Here we collect the maximum shift of a host atom and outward shift of the neighbours of 6 point defects in crystals that contain sulfur. Every value was calculated with PBEsol, using VASP.

```
crystal,crystal structure,defect,max. shift of a host atom (Å),mean outward shift of neighbours (Å)
HfSeS,–,"Hf vacancy, sheet, cell of 35 atoms",0.44,0.17
Ta3SnS6,P6_3/mcm,"Sn-on-S antisite, cell of 40 atoms",0.30,0.07
PtSnS4,Imma,"S-on-Pt antisite, cell of 24 atoms",0.08,0.06
In2SeS,Pmn2_1,"S-on-Se antisite, cell of 32 atoms",0.08,-0.07
SnPbSeS,R3m,"Sn-on-Pb antisite, cell of 28 atoms",0.07,-0.05
Mg5ZnS6,C2/m,"Mg vacancy (site 1 of 3), cell of 23 atoms",0.05,0.03
```

The outward shift of the neighbours and the maximum shift of a host atom mostly go up together in this table: a larger outward shift of the neighbours usually comes with a larger maximum shift of a host atom. The Mg vacancy in Mg5ZnS6 goes against this: its outward shift of the neighbours is larger than that of the S-on-Se antisite in In2SeS (0.03 Å against −0.07 Å), yet its maximum shift of a host atom is smaller (0.05 Å against 0.08 Å). No crystal here goes above the maximum shift of a host atom of the Hf vacancy in HfSeS, which is 0.44 Å, or below that of the Mg vacancy in Mg5ZnS6, which is 0.05 Å.